Using Elk and the LDA method, we computed the band gaps for 8 crystals of the CdI2 type, and the table gathers them in one place. The crystal structures used here had been relaxed beforehand with a different method, r2SCAN+D3(BJ). Unlike the other columns, the mean atomic mass requires no calculation of the crystal. The formula alone fixes it.

| crystal | mean atomic mass (u) | band gap (eV) |
|---|---|---|
| SiO2 | 20.0 | 6.3 |
| SiS2 | 30.7 | 1.2 |
| PtS2 | 86.4 | 0.5 |
| HfSe2 | 112.1 | 0.4 |
| SiSe2 | 62.0 | 0.3 |
| PdTe2 | 120.5 | 0.0 |
| TaS2 | 81.7 | 0.0 |
| SiTe2 | 94.4 | 0.0 |

As a rule of thumb, the band gap runs against the mean atomic mass here. A crystal whose mean atomic mass is higher mostly has a band gap that is smaller. Compare HfSe2 and TaS2: the mean atomic mass is higher for HfSe2 (112.1 u, against 81.7 u), while the band gap is larger (0.4 eV, against 0.0 eV). In the series SiO2 6.3 eV, SiS2 1.2 eV, SiSe2 0.3 eV, SiTe2 0.0 eV, only one element changes, moving down a group of the periodic table, and the band gap falls at every step.

With LDA, calculated band gaps usually come out smaller than those found in measurements.